## Calculated effective hole mass and effective electron mass for crystals that contain nitrogen

This table gives calculated effective hole mass and effective electron mass of 7 crystals that contain nitrogen. The calculations were done with PBE in CP2K. Before these calculations, the structures were relaxed with PBEsol.

| crystal | hole mass (mₑ) | electron mass (mₑ) |
|---|---|---|
| Al3Ga3In2N8 (Pm) | 0.6 | 0.2 |
| Sc3AlInN5 (I4mm) | 0.3 | 0.3 |
| YScAl2N4 (R-3m) | 0.5 | 0.3 |
| Al3P2N (Imm2) | 0.5 | 0.3 |
| Al3GaB2N6 (P31m) | 0.7 | 0.4 |
| Al2B3N5 (R3m) | 1.1 | 0.4 |
| Y2AlBN4 (Pm) | 1.5 | 0.5 |

In general, the effective hole mass increases with the effective electron mass, though not in every case. Sc3AlInN5 and Al3Ga3In2N8 go against this. Sc3AlInN5 has the larger effective electron mass (0.3 mₑ against 0.2 mₑ), yet its effective hole mass, 0.3 mₑ, is smaller than that of Al3Ga3In2N8, 0.6 mₑ.

The largest effective hole mass belongs to Y2AlBN4 with 1.5 mₑ, the smallest effective hole mass to Sc3AlInN5 with 0.3 mₑ. A mean effective hole mass of 1.1 mₑ holds for the 3 crystals that contain boron. The rest average 0.5 mₑ.